## Band gap and ionisation energy of films that contain cadmium

6 films that contain cadmium, band gap and ionisation energy. All values calculated with PBE+D3 in GPAW. The calculations use structures relaxed earlier with PBE.

| crystal | crystal structure | film | band gap (eV) | ionisation energy (eV) |
|---|---|---|---|---|
| CaCdF4(100) | Pmmn | 3.9 Å | 4.07 | 7.450 |
| CdS(10-10) | wurtzite | 18.2 Å | 1.27 | 5.964 |
| Cd2TeSe(11-20) | P3m1 | 6.8 Å | 1.64 | 5.622 |
| MgZnCdTe3(11-20) | P3m1 | 4.5 Å | 2.32 | 5.590 |
| ZnCdTe2(11-20) | P3m1 | 6.7 Å | 1.93 | 5.439 |
| CdHgTeSe(11-20) | R3m | 4.6 Å | 1.76 | 5.299 |

The ionisation energy of CaCdF4(100), 7.450 eV, is the highest in the table. That of CdHgTeSe(11-20), 5.299 eV, is the lowest. No clear connection between ionisation energy and band gap is apparent here.